The table lists the lattice parameter a and density of 11 crystals with the bcc structure, calculated with PBEsol+D4 in GPAW 26.7.0.

| crystal | a (Å) | density (g/cm³) |
|---|---|---|
| Li | 3.42 | 0.6 |
| Pd | 3.07 | 12.2 |
| Sb | 3.70 | 8.0 |
| Ta | 3.27 | 17.1 |
| Au | 3.24 | 19.2 |
| Cd | 3.45 | 9.1 |
| V | 2.95 | 6.6 |
| Bi | 3.88 | 11.9 |
| Ag | 3.20 | 10.9 |
| Zn | 3.03 | 7.8 |
| Ti | 3.19 | 4.9 |

Lattice parameter a and density do not appear to be linked in any clear way here. Au has the highest density in the table (19.2 g/cm³), and Li has the lowest density (0.6 g/cm³).